**Log entry: band gap and Young's modulus of crystals with the antifluorite structure**

Table of band gap and Young's modulus for 10 crystals with the antifluorite structure. The calculations were done in Quantum ESPRESSO with LDA.

| crystal | band gap (eV) | Young's modulus (GPa) |
|---|---|---|
| Cs2Te | 1.7 | 10.7 |
| Na2Se | 2.0 | 41.8 |
| Na2O | 2.2 | 89.7 |
| Na2Te | 2.1 | 31.2 |
| Li2S | 3.1 | 86.3 |
| K2Te | 2.1 | 19.4 |
| Rb2Te | 1.8 | 15.5 |
| Li2O | 5.0 | 185.9 |
| K2Se | 2.1 | 24.4 |
| K2O | 2.0 | 43.0 |

There is a general tendency for a larger band gap to come with a higher Young's modulus. Compare K2Te with Na2Se: band gap is 2.1 eV and 2.0 eV, Young's modulus is 19.4 GPa and 41.8 GPa. So K2Te has the larger band gap but the lower Young's modulus. Splitting the table: the 3 crystals that contain oxygen average 106.2 GPa in Young's modulus, the rest 32.8 GPa.